Listed below are the Fermi velocity and density of states near the Fermi level of 10 crystals of space group P-6m2, as calculated with PBEsol in SIESTA 5.4.2. No calculation is needed for the mean atomic mass, which follows from the formula alone.

```json
[
  {"crystal": "Fe2CoNi", "mean Fermi velocity (×10⁵ m/s)": 2.190, "mean atomic mass (u)": 57.3, "DOS within 0.2 eV of the Fermi level (states/eV per atom)": 1.35},
  {"crystal": "Co3Pd", "mean Fermi velocity (×10⁵ m/s)": 2.990, "mean atomic mass (u)": 70.8, "DOS within 0.2 eV of the Fermi level (states/eV per atom)": 0.98},
  {"crystal": "NbCrSe2", "mean Fermi velocity (×10⁵ m/s)": 3.298, "mean atomic mass (u)": 75.7, "DOS within 0.2 eV of the Fermi level (states/eV per atom)": 0.40},
  {"crystal": "Fe2TeSe", "mean Fermi velocity (×10⁵ m/s)": 2.639, "mean atomic mass (u)": 79.6, "DOS within 0.2 eV of the Fermi level (states/eV per atom)": 1.00},
  {"crystal": "Cu2TeSe", "mean Fermi velocity (×10⁵ m/s)": 6.508, "mean atomic mass (u)": 83.4, "DOS within 0.2 eV of the Fermi level (states/eV per atom)": 0.54},
  {"crystal": "Fe2CoPt", "mean Fermi velocity (×10⁵ m/s)": 2.443, "mean atomic mass (u)": 91.4, "DOS within 0.2 eV of the Fermi level (states/eV per atom)": 1.17},
  {"crystal": "InBiS2", "mean Fermi velocity (×10⁵ m/s)": 3.982, "mean atomic mass (u)": 97.0, "DOS within 0.2 eV of the Fermi level (states/eV per atom)": 0.22},
  {"crystal": "W2SiC", "mean Fermi velocity (×10⁵ m/s)": 4.898, "mean atomic mass (u)": 101.9, "DOS within 0.2 eV of the Fermi level (states/eV per atom)": 0.33},
  {"crystal": "TaRuGe", "mean Fermi velocity (×10⁵ m/s)": 5.833, "mean atomic mass (u)": 118.2, "DOS within 0.2 eV of the Fermi level (states/eV per atom)": 0.50},
  {"crystal": "Ag3Bi", "mean Fermi velocity (×10⁵ m/s)": 9.168, "mean atomic mass (u)": 133.1, "DOS within 0.2 eV of the Fermi level (states/eV per atom)": 0.36}
]
```

Crystals with a higher Fermi velocity mostly have a lower density of states near the Fermi level, though not every pair follows this. Not every pair follows this. Cu2TeSe has a higher Fermi velocity than InBiS2, 6.508 ×10⁵ m/s against 3.982 ×10⁵ m/s, yet its density of states near the Fermi level is higher: 0.54 states/eV per atom against 0.22 states/eV per atom. At the top end of the density of states near the Fermi level range stands Fe2CoNi with 1.35 states/eV per atom. The bottom end is InBiS2 with 0.22 states/eV per atom.